The table lists the Young's modulus, Poisson's ratio and volume per atom of 14 crystals of space group P-3m1, calculated with r2SCAN in the unnamed plane-wave code.

\begin{tabular}{lrrr}
\hline
crystal & Young's modulus (GPa) & Poisson's ratio & volume per atom (Å³) \\
\hline
SiSn5 & 71.1 & 0.251 & 32.599 \\
BaSrLi2Bi2 & 57.6 & 0.182 & 31.497 \\
BaCaLi2Bi2 & 61.5 & 0.183 & 29.462 \\
SnPb2Se3 & 76.0 & 0.254 & 28.770 \\
Mg3Sb2 & 50.4 & 0.318 & 26.180 \\
AgAuSn2 & 57.0 & 0.367 & 23.180 \\
LaSi2Ge2 & 78.0 & 0.320 & 21.713 \\
Ge3SeS2 & 122.0 & 0.192 & 20.462 \\
Na2PdC2 & 56.4 & 0.310 & 17.909 \\
Nb4W5 & 246.7 & 0.335 & 16.710 \\
YIn2N3 & 245.4 & 0.269 & 13.273 \\
HfNb2CN2 & 419.3 & 0.249 & 11.275 \\
YGa2N3 & 224.4 & 0.313 & 11.112 \\
YAl2N3 & 319.8 & 0.256 & 10.335 \\
\hline
\end{tabular}

In most cases, a crystal with a higher Young's modulus has a smaller volume per atom. The tendency does not hold for SnPb2Se3 and Na2PdC2: SnPb2Se3 has the higher Young's modulus, 76.0 GPa against 56.4 GPa, but a larger volume per atom, 28.770 Å³ against 17.909 Å³.

Likewise, SiSn5 does not fit the pattern when set beside Mg3Sb2. Its Young's modulus is higher (71.1 GPa against 50.4 GPa), yet the volume per atom of SiSn5 is larger than that of Mg3Sb2, 32.599 Å³ against 26.180 Å³. Splitting the table, the 4 crystals that contain nitrogen give a mean Young's modulus of 302.2 GPa and the remaining ones 87.7 GPa. The series YAl2N3 319.8 GPa, YGa2N3 224.4 GPa, YIn2N3 245.4 GPa replaces one element by the next in its group, yet the Young's modulus rises at some steps and falls at others.